The band gap, minimum optical phonon frequency and volume per atom below were calculated for 7 crystals that contain rubidium with PBE, using VASP 6.6.1.

```
crystal               band gap (eV)  min. optical phonon at Γ (cm⁻¹)  volume per atom (Å³)
Rb2Te (antifluorite)          1.882                             68.8                53.102
RbNi2As2 (I4/mmm)             0.000                             51.6                22.184
CsRb3Br2Cl2 (I4/mmm)          4.442                             32.0                42.367
Rb2PtGe2 (P-3m1)              0.000                             14.8                43.662
RbCaScN2 (P-4m2)              1.115                            -39.6                24.301
RbNa3O2 (P6/mmm)              0.000                            -65.5                17.581
RbNbN2 (R-3m)                 0.801                           -202.7                14.789
```

Crystals with a higher minimum optical phonon frequency mostly have a larger volume per atom as well. Against this tendency, the minimum optical phonon frequency of RbNi2As2 exceeds that of Rb2PtGe2 (51.6 cm⁻¹ against 14.8 cm⁻¹), while its volume per atom is smaller: 22.184 Å³ against 43.662 Å³. The volume per atom is largest for Rb2Te, at 53.102 Å³, and smallest for RbNbN2, at 14.789 Å³. In this table, a frequency below zero marks an imaginary mode and thus a structure that is not stable in this form.